The table below contains 9 crystals that contain aluminium, together with their mean nearest-neighbour distance, bulk modulus and transverse speed of sound as calculated in GPAW with PBE.

```
crystal              mean nearest-neighbour distance (Å)  bulk modulus (GPa)  transverse speed of sound (km/s)
LiAlS2 (I-42d)                                    2.3225               46.66                             3.345
Al4AsP3 (P-43m)                                   2.4033               78.72                             4.114
AlGa5As6 (Cm)                                     2.4909               63.69                             2.887
AlIn2SbP2 (I-4m2)                                 2.5528               57.22                             2.532
Al3Ga3Bi2SbAs3 (Cm)                               2.5643               50.68                             2.309
TaMnAlCo (F-43m)                                  2.5761              212.64                             3.498
AlMo (Cmmm)                                       2.7027              177.09                             3.425
HfAl3 (I4/mmm)                                    2.7944              106.76                             3.666
YAl2 (cubic Laves)                                2.9444               80.27                             3.931
```

The highest bulk modulus in the table belongs to TaMnAlCo, at 212.64 GPa, and the lowest to LiAlS2, at 46.66 GPa. The mean nearest-neighbour distance broadly follows the bulk modulus: where the bulk modulus is higher, the mean nearest-neighbour distance is mostly larger too. An exception is found in Al4AsP3 and Al3Ga3Bi2SbAs3: although the bulk modulus of Al4AsP3 is higher (78.72 GPa against 50.68 GPa), its mean nearest-neighbour distance is smaller than that of Al3Ga3Bi2SbAs3 (2.4033 Å against 2.5643 Å). For Al4AsP3 and YAl2, the bulk modulus is nearly equal (78.72 GPa and 80.27 GPa), while the mean nearest-neighbour distance differs markedly (2.4033 Å and 2.9444 Å).